**Results for crystals that contain indium: effective electron mass, band gap and effective hole mass**

For 9 crystals that contain indium, the effective electron mass, band gap and effective hole mass were calculated with vdW-DF-C09, using SIESTA 5.4.2. The values are collected below. All structures used here come from an earlier relaxation with r2SCAN. The column for mean atomic mass is taken from the formula alone.

| crystal | structure | mean atomic mass (u) | electron mass (mₑ) | band gap (eV) | hole mass (mₑ) |
|---|---|---|---|---|---|
| Al7InSb3As2P3 | Pm | 56.98 | 0.29 | 0.507 | 0.2 |
| Y2Sc3InN6 | C2/m | 42.63 | 0.32 | 0.527 | 0.6 |
| Al3Ga3In2As8 | C2 | 69.95 | 0.05 | 0.538 | 0.1 |
| Y2Sc2AlInN6 | Cm | 41.13 | 0.36 | 0.766 | 0.5 |
| Al5GaIn2As8 | Imm2 | 64.60 | 0.10 | 0.795 | 0.2 |
| Y2ScAl2InN6 | C2/m | 39.63 | 0.44 | 0.980 | 0.4 |
| In4TeS3 | P2_1 | 85.38 | 0.40 | 1.129 | 0.6 |
| Al3InAs4 | Amm2 | 61.93 | 0.11 | 1.252 | 0.2 |
| Y2Al3InN6 | C2/m | 38.13 | 0.40 | 1.347 | 0.5 |

Crystals with a larger effective hole mass mostly have a larger effective electron mass as well, though not in every case. This does not hold for Y2Sc3InN6 against Y2ScAl2InN6. With 0.6 mₑ its effective hole mass is larger than the 0.4 mₑ of Y2ScAl2InN6, but its effective electron mass is smaller: 0.32 mₑ compared with 0.44 mₑ. Of the crystals in the table, Y2ScAl2InN6 has the largest effective electron mass, 0.44 mₑ, and Al3Ga3In2As8 the smallest, 0.05 mₑ.